**Computed band gaps for crystals of the CsCl type**

This table collects PBE0@PBE results for the band gaps of 6 crystals of the CsCl type. I performed the calculations with GPAW 26.7.0. For the crystal structures, I relied on a prior relaxation performed with PBE. Note on the mass column: these values follow from the formulas and were not computed.

| crystal | mean atomic mass (u) | band gap (eV) |
|---|---|---|
| CsI | 129.9 | 5.36 |
| CsBr | 106.4 | 6.15 |
| CsCl | 84.2 | 7.08 |
| KI | 83.0 | 4.88 |
| NaCl | 29.2 | 6.00 |
| LiCl | 21.2 | 6.32 |

The band gap does not follow the mean atomic mass in any clear way here. CsCl and KI have nearly the same mean atomic mass (84.2 u and 83.0 u) but clearly different band gaps (7.08 eV and 4.88 eV). At the upper end of the band gap values lies CsCl with 7.08 eV. At the lower end lies KI with 4.88 eV.